I run rev-vdW-DF2 calculations in VASP for 7 crystals that contain phosphorus, and the table shows the resulting formation energy, mean nearest-neighbour distance, density and band gap.

| crystal | structure | formation energy (eV/atom) | mean nearest-neighbour distance (Å) | density (g/cm³) | band gap (eV) |
|---|---|---|---|---|---|
| BaSnPCl | R3m | -1.24 | 2.943 | 4.25 | 1.125 |
| GaB2PN2 | Cm | -0.40 | 1.550 | 3.22 | 1.016 |
| GeSnPI | Pmn2_1 | -0.30 | 2.649 | 5.23 | 0.878 |
| B3PN2 | C2/m | -0.58 | 1.515 | 2.29 | 0.189 |
| CrPI | P-6m2 | -0.09 | 2.531 | 4.82 | 0.000 |
| LiCu2P2 | I4/mmm | -0.32 | 2.385 | 4.54 | 0.000 |
| Ga2B2PN3 | P-6m2 | 1.11 | 1.870 | 3.34 | 0.000 |

Crystals with a higher formation energy mostly have a smaller band gap, though not without exception. Compare GaB2PN2 with B3PN2. The formation energy is -0.40 eV/atom for GaB2PN2 and -0.58 eV/atom for B3PN2. The band gap is 1.016 eV and 0.189 eV. So GaB2PN2 has the higher formation energy and yet the larger band gap.